# The bulk modulus, Poisson's ratio and formation energy of crystals that contain cobalt

The table lists the bulk modulus, Poisson's ratio and formation energy of 9 crystals that contain cobalt. All values were calculated with SevenNet-0 in SevenNet.

| crystal | bulk modulus (GPa) | Poisson's ratio | formation energy (eV/atom) |
|---|---|---|---|
| Fe2CoPt (Pmmm) | 147 | 0.34 | -0.11 |
| CoCu (NiAs type) | 149 | 0.35 | 0.13 |
| Fe2CoNi (Pmm2) | 153 | 0.36 | -0.05 |
| FeCoAuPd (Pmmm) | 160 | 0.37 | 0.08 |
| Co3Pd (Imm2) | 161 | 0.34 | 0.07 |
| ZrCoP (half-Heusler) | 166 | 0.38 | -0.88 |
| CoNiRu2Si4 (Cmmm) | 179 | 0.42 | -0.48 |
| CoMoSi (half-Heusler) | 183 | 0.44 | -0.19 |
| CoPdSi (Pm) | 188 | 0.39 | -0.54 |

The bulk modulus and the formation energy tend to move in opposite directions. A higher bulk modulus is mostly found with a lower formation energy. One exception is FeCoAuPd compared with Fe2CoPt: FeCoAuPd has the higher bulk modulus of the two (160 GPa against 147 GPa), yet its formation energy is higher (0.08 eV/atom against -0.11 eV/atom). At the top of the range in formation energy stands CoCu, with 0.13 eV/atom. At the bottom stands ZrCoP, with -0.88 eV/atom.